# Films with (001) faces: surface energy, band gap, ionisation energy and electron affinity

Here we look at 7 films with (001) faces. Their surface energy, band gap, ionisation energy and electron affinity were calculated with PBE, using GPAW 26.7.0, and are collected in the table.

```
crystal      crystal structure    film  surface energy (J/m²)  band gap (eV)  ionisation energy (eV)  electron affinity (eV)
CoSbS(001)               P2_13   8.8 Å                    0.8          0.150                     4.7                   4.586
PbS(001)             rock salt  18.0 Å                    0.1          1.120                     4.5                   3.354
HfO2(001)               P2_1/c  13.2 Å                    1.5          3.801                     7.1                   3.259
NbInO4(001)               P2/c   5.2 Å                    1.0          2.525                     6.9                   4.409
CaWO4(001)              I4_1/a  11.5 Å                    0.4          3.913                     7.6                   3.674
SnF2(001)             P4_12_12   8.5 Å                    0.0          3.921                     5.9                   1.987
KSbSe2(001)               P2/c  18.8 Å                    0.1          1.093                     4.9                   3.819
```

The largest electron affinity in the table is that of CoSbS(001), at 4.586 eV. At the other end stands SnF2(001), with 1.987 eV. If we order the crystals by band gap, the electron affinity mostly falls along the list. A case that runs against it is NbInO4(001), whose band gap of 2.525 eV exceeds the 1.120 eV of PbS(001), while its electron affinity of 4.409 eV is larger than the value for PbS(001), 3.354 eV.